## Work function, surface energy and density of states near the Fermi level of films that contain tungsten

The following 11 films that contain tungsten were calculated with PBEsol in VASP 6.6.1, and the table reports their work function, surface energy and density of states near the Fermi level.

| crystal | crystal structure | film | work function (eV) | surface energy (J/m²) | DOS within 0.2 eV of the Fermi level (states/eV per atom) |
|---|---|---|---|---|---|
| TiWN2(11-20) | P-6m2 | 4.3 Å | 4.1 | 3.21 | 0.784 |
| Ni4WMo(100) | C2/m | 7.6 Å | 5.3 | 2.91 | 1.123 |
| Ti2NbW3C6(010) | C2/m | 13.8 Å | 4.4 | 3.20 | 0.414 |
| WSi2(101) | I4/mmm | 14.8 Å | 5.1 | 2.43 | 0.369 |
| Ti2TaWN2(110) | P4mm | 4.3 Å | 3.9 | 1.74 | 0.759 |
| TiCuRuW(110) | P4mm | 8.8 Å | 4.7 | 2.22 | 0.870 |
| Ta2Nb3WC6(100) | C2/m | 9.4 Å | 4.2 | 3.32 | 0.391 |
| W6C5(110) | C2/m | 13.1 Å | 4.3 | 2.40 | 0.390 |
| HfCoW(110) | Fmmm | 8.5 Å | 4.3 | 2.79 | 1.038 |
| ReW3(0001) | R-3m | 4.5 Å | 4.1 | 3.80 | 1.216 |
| W3Mo(010) | P2_1/m | 8.9 Å | 4.9 | 3.44 | 0.743 |

The work function and the density of states near the Fermi level appear to be unrelated for the crystals considered here. The work function is largest for Ni4WMo(100) and smallest for Ti2TaWN2(110), with values of 5.3 eV and 3.9 eV respectively.